For 8 crystals of space group P-31m, the elastic constant C11, elastic constant C44, transverse speed of sound and elastic constant C13 are given in the following table. The values were obtained from calculations with PBEsol in the unnamed plane-wave code.

| crystal | C11 (GPa) | C44 (GPa) | transverse speed of sound (km/s) | C13 (GPa) |
|---|---|---|---|---|
| SrSb2O6 | 224.2 | 40.05 | 3.0 | 51.5 |
| CaRu2O6 | 229.4 | 41.58 | 2.9 | 64.3 |
| CaRh2O6 | 223.4 | 43.47 | 2.9 | 66.8 |
| Ni2Cu7 | 304.2 | 58.50 | 2.7 | 111.0 |
| Ag2Pd7 | 281.5 | 47.06 | 2.2 | 126.0 |
| Co7Ni2 | 435.1 | 103.65 | 3.6 | 126.2 |
| Ni2Ir7 | 641.0 | 166.60 | 3.1 | 186.2 |
| W2N | 525.8 | 194.53 | 2.8 | 323.0 |

The highest transverse speed of sound in the table is found for Co7Ni2 (3.6 km/s), and the lowest transverse speed of sound for Ag2Pd7 (2.2 km/s). A clear link between elastic constant C11 and transverse speed of sound is not apparent in this set of crystals.